The minimum direct gaps of 11 crystals that contain aluminium follow. They were calculated with VASP, using vdW-DF-cx. The atomic positions and cells were relaxed with r2SCAN before this step. Unlike the other columns, the mean atomic mass follows from the formula.

| crystal | minimum direct gap (eV) | mean atomic mass (u) |
|---|---|---|
| AlPO4 (I-4) | 5.90 | 20.3 |
| ScAl3O6 (Cm) | 4.35 | 22.2 |
| ScAlN2 (C2/m) | 1.16 | 25.0 |
| Sc3Al2GaN6 (Amm2) | 1.71 | 28.5 |
| GaAlN2 (C2/m) | 2.22 | 31.2 |
| YAlN2 (C2/m) | 0.62 | 36.0 |
| LaYAl2O6 (Imm2) | 4.10 | 37.8 |
| Al4GaAs5 (Cm) | 1.63 | 55.2 |
| AlGa5As6 (Cm) | 0.56 | 68.8 |
| AlCd2AgSe4 (I-42m) | 0.74 | 84.4 |
| Zn2AlAgTe4 (I-42m) | 1.02 | 97.0 |

The largest minimum direct gap belongs to AlPO4, at 5.90 eV. The smallest minimum direct gap belongs to AlGa5As6, at 0.56 eV. As a rule, the mean atomic mass is lower where the minimum direct gap is larger. The rule is not strict.

Compare LaYAl2O6 and ScAlN2. The minimum direct gap of LaYAl2O6 is larger: 4.10 eV against 1.16 eV. But its mean atomic mass is higher: 37.8 u against 25.0 u. The tendency also fails for Al4GaAs5 compared with YAlN2. Al4GaAs5 has the larger minimum direct gap (1.63 eV against 0.62 eV). Its mean atomic mass is nevertheless higher (55.2 u against 36.0 u). Split the table. The 3 crystals that contain oxygen average 4.78 eV in minimum direct gap. The others average 1.21 eV.